Results for crystals that contain cobalt: maximum atomic orbital moments

In this round I calculated maximum atomic orbital moments for 13 crystals that contain cobalt using VASP with PBEsol+SOC, and I list the values here. The crystal structures used here had already been relaxed with PBEsol before I ran these calculations. The mean atomic mass column is taken from the formulas and not from any of the runs.

| crystal | mean atomic mass (u) | max. orbital moment of an atom (μB) |
|---|---|---|
| CoW (CsCl type) | 121 | 0.102 |
| Co3Ni2IrRu2 (Pmmm) | 86 | 0.066 |
| CoPt3 (Cu3Au type) | 161 | 0.057 |
| CoNi2 (P-3m1) | 59 | 0.072 |
| CoPd (Pmma) | 83 | 0.088 |
| Sc2InCo (P4/mmm) | 66 | 0.038 |
| Co12W (Im-3) | 69 | 0.070 |
| AlCo3 (Cu3Au type) | 51 | 0.097 |
| AlCoCuRu (P4mm) | 63 | 0.066 |
| CoAg (R-3m) | 83 | 0.094 |
| FeCo2Pd (P4/mmm) | 70 | 0.086 |
| Cr2CoSe4 (C2/m) | 68 | 0.074 |
| Ti2Co (I4/mmm) | 52 | 0.013 |

I find the largest maximum atomic orbital moment for CoW, at 0.102 μB, and the smallest maximum atomic orbital moment for Ti2Co, at 0.013 μB. I see no clear relation between mean atomic mass and maximum atomic orbital moment in this table.